**Table of effective electron mass and volume per atom for crystals that contain yttrium**

Listed below are 10 crystals that contain yttrium with their effective electron mass and volume per atom. These are calculated values, obtained with AM05 in SIESTA 5.4.2. Please bear in mind that some of these crystals exist only on paper, and calculations of this kind cannot show whether all of them can be made.

```
crystal,structure,electron mass (mₑ),volume per atom (Å³)
Y3CCl5,P-62m,0.3,22.7
Y2TaNbO8,Immm,1.0,13.2
Y2CdSiO6,R-3,0.5,11.7
YHf2InO7,C2,0.6,15.6
YScInN3,P3m1,0.4,12.8
YTaO4,C2/m,1.1,15.1
Y2Sc2InN5,R3m,0.3,12.8
La2YScO6,R3,1.4,14.4
YScAl2O6,R3,0.7,10.6
LaY2ScO6,R3,0.9,14.0
```

The volume per atom is largest for Y3CCl5 and smallest for YScAl2O6, at 22.7 Å³ and 10.6 Å³. The effective electron mass does not follow the volume per atom in any clear way here.